### Calculated isotopically pure lattice thermal conductivity at 300 K, density and volume per atom of crystals that contain arsenic

Below are calculated isotopically pure lattice thermal conductivity at 300 K, density and volume per atom for 6 crystals that contain arsenic. The values come from PET-OMat-S calculations run in UPET. Unlike the other columns, the mean atomic mass does not come from the calculations but from the formula.

<table>
<tr><th>crystal</th><th>structure</th><th>mean atomic mass (u)</th><th>lattice thermal conductivity at 300 K, single isotopes (W/(m K))</th><th>density (g/cm³)</th><th>volume per atom (Å³)</th></tr>
<tr><td>IrAs2</td><td>P2_1/c</td><td>114.02</td><td>26.9</td><td>10.48</td><td>18.06</td></tr>
<tr><td>In2SbAs</td><td>P3m1</td><td>106.58</td><td>8.2</td><td>5.34</td><td>33.13</td></tr>
<tr><td>Al2InAs3</td><td>P3m1</td><td>65.59</td><td>19.6</td><td>4.28</td><td>25.45</td></tr>
<tr><td>Ga2InAsP2</td><td>P3m1</td><td>65.19</td><td>27.5</td><td>4.57</td><td>23.67</td></tr>
<tr><td>Al3InAs4</td><td>Amm2</td><td>61.93</td><td>22.6</td><td>4.12</td><td>24.94</td></tr>
<tr><td>CaMg2AsP</td><td>P3m1</td><td>38.92</td><td>4.7</td><td>2.84</td><td>22.76</td></tr>
</table>

In the table, CaMg2AsP has the lowest density, 2.84 g/cm³, and IrAs2 the highest, 10.48 g/cm³. A higher density mostly goes with a higher mean atomic mass. Ga2InAsP2 has a higher density than Al2InAs3, 4.57 g/cm³ against 4.28 g/cm³, but a lower mean atomic mass, 65.19 u against 65.59 u. This runs against the trend. Despite heavier atoms, Al2InAs3 is less dense than Ga2InAsP2. The volume per atom accounts for this: 25.45 Å³ for Al2InAs3, 23.67 Å³ for Ga2InAsP2.